A comparison of crystals that contain sulfur by bulk modulus, Young's modulus, volume per atom and elastic constant C13

For this report I calculated the bulk modulus, Young's modulus, volume per atom and elastic constant C13 of 13 crystals that contain sulfur with MACE-MPA-0, using MACE 0.3.16, and the results are collected in the table.

| crystal | structure | bulk modulus (GPa) | Young's modulus (GPa) | volume per atom (Å³) | C13 (GPa) |
|---|---|---|---|---|---|
| La2Ti2SO5 | P4/mmm | 142.39 | 104 | 14.0 | 79 |
| AgAsS2 | R-3m | 69.32 | 59 | 19.3 | 53 |
| Cu4SeS3 | P3m1 | 70.65 | 54 | 18.8 | 52 |
| ZnAg2SnS4 | I-42m | 52.06 | 45 | 23.6 | 47 |
| Zn5CdSeS5 | P3m1 | 62.81 | 71 | 21.8 | 37 |
| Mg3HgSeS3 | P3m1 | 51.29 | 45 | 25.2 | 36 |
| Zn5HgSe3S3 | P3m1 | 58.25 | 67 | 23.1 | 34 |
| Mg8Hg4TeSe4S7 | P3m1 | 46.38 | 39 | 26.6 | 34 |
| Zn4Hg4TeSe3S4 | P3m1 | 49.55 | 48 | 26.1 | 32 |
| Mg2Cd2TeS3 | P3m1 | 44.98 | 39 | 27.0 | 32 |
| MgBe3Te2S2 | R3m | 58.10 | 71 | 21.1 | 32 |
| LiYSO | P3m1 | 77.33 | 71 | 18.1 | 24 |
| CsErS4 | P4/nbm | 42.21 | 53 | 25.7 | 18 |

The volume per atom ranges from 14.0 Å³ for La2Ti2SO5 to 27.0 Å³ for Mg2Cd2TeS3. In general I found that a higher bulk modulus goes together with a smaller volume per atom, but not in every case. I noticed at least one case that does not fit. With 46.38 GPa, the bulk modulus of Mg8Hg4TeSe4S7 is higher than the 42.21 GPa of CsErS4, but the volume per atom of Mg8Hg4TeSe4S7 is larger, at 26.6 Å³ against 25.7 Å³. The 4 crystals that contain mercury have a mean volume per atom of 25.2 Å³, while the others have a mean of 21.0 Å³. Calculations like these do not show whether all of these crystals can actually be made, and some of them exist only on paper.